### Crystals of three elements compared by mean nearest-neighbour distances

For 17 crystals of three elements we tabulate the mean nearest-neighbour distances. These are computed results, obtained with PBEsol using the unnamed code. Unlike the other columns, the mean atomic mass is fixed by the formula and was not computed.

\begin{tabular}{lrr}
\hline
crystal & mean nearest-neighbour distance (Å) & mean atomic mass (u) \\
\hline
LaAuSn (P6\_3mc) & 2.92 & 151.53 \\
LiCdPt6 (P4/mmm) & 2.71 & 161.23 \\
Al5InSb6 (P3m1) & 2.68 & 81.69 \\
LaPd2Ge2 (I4/mmm) & 2.67 & 99.40 \\
LaAlSi2 (P-3m1) & 2.62 & 55.52 \\
GaIn6As7 (R3m) & 2.59 & 91.65 \\
Co3Pt4Sn4 (P3m1) & 2.58 & 130.18 \\
Ca3SiN (Pm-3m) & 2.57 & 32.47 \\
NiCuSn2 (P-3m1) & 2.56 & 89.91 \\
Hf2AlN (R-3m) & 2.40 & 99.49 \\
Ti2SnC (P6\_3/mmc) & 2.32 & 56.61 \\
Ga3Sb2N5 (R3m) & 2.02 & 52.27 \\
Mg3ZnF8 (Immm) & 2.00 & 24.19 \\
Hf3GeO8 (P-43m) & 1.96 & 61.34 \\
TiWO4 (Imm2) & 1.87 & 49.28 \\
ScCoH2 (Pmmm) & 1.72 & 26.48 \\
SiCO4 (P-3m1) & 1.46 & 17.35 \\
\hline
\end{tabular}

There is a tendency, rather than a strict rule, for a higher mean atomic mass to accompany a larger mean nearest-neighbour distance. One case running against this is Hf2AlN, whose mean atomic mass (99.49 u) exceeds that of LaAlSi2 (55.52 u) while its mean nearest-neighbour distance (2.40 Å) is smaller than that of LaAlSi2 (2.62 Å).

A further exception is Hf3GeO8, which has a higher mean atomic mass than Ca3SiN (61.34 u compared with 32.47 u) but a smaller mean nearest-neighbour distance (1.96 Å compared with 2.57 Å). Of the crystals listed, LaAuSn has the largest mean nearest-neighbour distance (2.92 Å) and SiCO4 the smallest (1.46 Å).